# Exercise: formation energy, mean nearest-neighbour distance and lattice parameter c for a set of crystals of space group R-3c

We calculated the formation energy, mean nearest-neighbour distance and lattice parameter c for 7 crystals of space group R-3c with TPSS in VASP 6.6.1. The results are given in the table.

| crystal | formation energy (eV/atom) | mean nearest-neighbour distance (Å) | c (Å) |
|---|---|---|---|
| SrHfO3 | −3.4588 | 2.17 | 14.14 |
| YAlO3 | −3.4417 | 1.97 | 12.66 |
| SrZrO3 | −3.3699 | 2.19 | 14.23 |
| SrTiO3 | −3.2323 | 2.11 | 13.59 |
| SrNbO3 | −2.9009 | 2.16 | 13.98 |
| CaNbO3 | −2.8475 | 2.10 | 13.64 |
| SrSnO3 | −2.3066 | 2.17 | 14.00 |

Of all entries, SrZrO3 had the largest mean nearest-neighbour distance (2.19 Å) and YAlO3 the smallest mean nearest-neighbour distance (1.97 Å). As a rule, though not without exceptions, the crystals with the larger mean nearest-neighbour distance were also those with the larger lattice parameter c. For SrTiO3 compared with CaNbO3, the tendency was reversed. The mean nearest-neighbour distance was 2.11 Å against 2.10 Å, while the lattice parameter c was 13.59 Å against 13.64 Å, so SrTiO3 had the larger mean nearest-neighbour distance and still the smaller lattice parameter c.